## Table of Fermi velocity and density of states near the Fermi level for crystals of space group R3m

Below are the Fermi velocity and density of states near the Fermi level of 6 crystals of space group R3m. They were calculated with LDA. The program was FLEUR MaX-R8.1. The geometries come from an earlier relaxation with r2SCAN+D3(BJ), a separate method.

| crystal | mean Fermi velocity (×10⁵ m/s) | DOS within 0.2 eV of the Fermi level (states/eV per atom) |
|---|---|---|
| TaS2 | 2.61 | 0.785 |
| TaSe2 | 2.64 | 0.818 |
| TiSe2 | 1.81 | 0.641 |
| ReTeS | 3.06 | 0.774 |
| ZrSe2 | 1.55 | 0.587 |
| SnSe2 | 5.14 | 0.350 |

No clear link between the Fermi velocity and the density of states near the Fermi level appears in this table. The density of states near the Fermi level ranges from 0.350 states/eV per atom for SnSe2 to 0.818 states/eV per atom for TaSe2.